### Table of lattice parameter a and density for crystals of space group Pm-3m that contain carbon

Values of lattice parameter a and density are given for 7 crystals of space group Pm-3m that contain carbon. They were obtained from PBEsol calculations run in VASP. Mean atomic masses are derived from the formulas, not from the calculations.

```
crystal	a (Å)	density (g/cm³)	mean atomic mass (u)
CdPt3C	4.176	16.19	142
Pd3PbC	4.222	11.88	108
Ti3AlC	4.141	4.27	37
Rh3GaC	3.996	10.16	78
NbRu3C	4.008	10.52	82
LaRh3C	4.195	10.34	92
Ta4C3	4.407	14.76	109
```

The lattice parameter a is largest for Ta4C3 and smallest for Rh3GaC, at 4.407 Å and 3.996 Å respectively. The table shows a broad positive relation between lattice parameter a and mean atomic mass: a larger lattice parameter a usually accompanies a higher mean atomic mass. Counter to this, Pd3PbC combines a larger lattice parameter a than CdPt3C (4.222 Å against 4.176 Å) with a lower mean atomic mass (108 u against 142 u).